## Table of minimum optical phonon frequency, Poisson's ratio and maximum zone-centre phonon frequency without LO shift for crystals of three elements

Calculations with PET-OMAD-S in UPET 0.3.1 yield the minimum optical phonon frequency, Poisson's ratio and maximum zone-centre phonon frequency without LO shift of 6 crystals of three elements, which the table collects. The mean atomic mass is not a result of the calculations but follows directly from the formula.

```
crystal           min. optical phonon at Γ (cm⁻¹)  mean atomic mass (u)  Poisson's ratio  max. phonon at Γ, no LO shift (cm⁻¹)
PdPt3Si4 (Pm)                                34.4                 100.5           0.3386                                 406.0
Al3InP4 (P-4m2)                              69.1                  40.0           0.2925                                 448.1
HfNb2N3 (P4/mmm)                            −91.8                  67.7           0.2743                                 628.3
ScInN2 (Pmmn)                               115.1                  46.9           0.2501                                 564.2
Mg2FeH6 (Fm-3m)                             208.8                  12.3           0.1824                                1953.5
HfWO5 (Pmc2_1)                               64.0                  63.2           0.1784                                1025.8
```

The Poisson's ratio and the maximum zone-centre phonon frequency without LO shift mostly move in opposite directions: crystals with a higher Poisson's ratio usually show a lower maximum zone-centre phonon frequency without LO shift. Compare HfNb2N3 and ScInN2: the first has the higher Poisson's ratio, 0.2743 against 0.2501, but its maximum zone-centre phonon frequency without LO shift is higher, 628.3 cm⁻¹ against 564.2 cm⁻¹. Of the crystals in the table, PdPt3Si4 has the highest Poisson's ratio, 0.3386, and HfWO5 the lowest Poisson's ratio, 0.1784.

In the table, an imaginary phonon frequency is given as a negative number. A mode of this kind means that the structure, as given, is unstable.